## Data set: crystals that contain yttrium and their minimum optical phonon frequency and band gap

We consider 15 crystals that contain yttrium. For each of them, minimum optical phonon frequency and band gap were calculated with optB88-vdW, using SIESTA.

```
crystal                   min. optical phonon at Γ (cm⁻¹)  band gap (eV)
YSc2InN4 (I4/mmm)                                    94.2            0.7
Y2SnPbO6 (R32)                                     -172.0            0.9
Y2InN3 (P-3m1)                                       92.9            1.3
LuYO3 (P3m1)                                        117.3            4.2
YPtBi (half-Heusler)                                114.6            0.0
NaYAsBr (P4/mmm)                                     64.1            0.0
YAlN2 (P3m1)                                         58.4            2.0
YNbO4 (P-4m2)                                      -197.5            1.6
LaYO3 (P3m1)                                        119.3            4.0
YAlO3 (cubic perovskite)                            -59.8            2.9
Y2TiPbO6 (R32)                                     -282.0            1.4
YScAlN3 (P3m1)                                      142.5            0.4
Y4Bi3Sb (Pm-3m)                                      51.2            0.0
YNiBi (half-Heusler)                                150.1            0.2
Y3C2Br (P-3m1)                                      -52.4            0.3
```

Plotting the band gap against the minimum optical phonon frequency would give a scattered picture. In this table the two show no clear connection.

Look at the signs of the phonon frequencies in the table. A negative value marks an imaginary frequency. Such a frequency tells us that this form of the structure is not stable.